**Sheets that contain tin: ionisation energy, band gap and electron affinity**

For 11 sheets that contain tin, the ionisation energy, band gap and electron affinity were calculated with r2SCAN, using VASP. The values are given in the table below. All calculations were performed on structures previously relaxed with PBE+D3(BJ).

| crystal | form | ionisation energy (eV) | band gap (eV) | electron affinity (eV) |
|---|---|---|---|---|
| SnO | single layer | 5.71 | 3.38 | 2.33 |
| TiSn2Se6 | single layer | 5.80 | 0.00 | 5.78 |
| GeSn2Se6 | 2 layers | 6.11 | 0.61 | 5.50 |
| SnSe2 | 4 layers | 6.17 | 0.85 | 5.31 |
| ZrSnSe3S | single layer | 6.31 | 1.07 | 5.24 |
| Hf2TiSnS8 | single layer | 6.66 | 0.95 | 5.70 |
| TiSn2S6 | 2 layers | 6.71 | 0.82 | 5.89 |
| GeSnS4 | 2 layers | 6.75 | 1.14 | 5.61 |
| ZrSnS4 | 2 layers | 6.88 | 0.50 | 6.38 |
| HfSn2S6 | single layer | 6.93 | 1.37 | 5.56 |
| SnS2 | 2 layers | 7.05 | 1.83 | 5.22 |

The smallest band gap is obtained for TiSn2Se6, with 0.00 eV, and the largest for SnO, with 3.38 eV. Crystals with a larger electron affinity mostly have a smaller band gap. An exception is found in Hf2TiSnS8 and GeSn2Se6: Hf2TiSnS8 has the larger electron affinity of the two (5.70 eV against 5.50 eV), yet its band gap is larger than that of GeSn2Se6 (0.95 eV against 0.61 eV). Taken together, the 4 crystals that contain selenium give a mean band gap of 0.63 eV, the remaining ones a mean of 1.43 eV.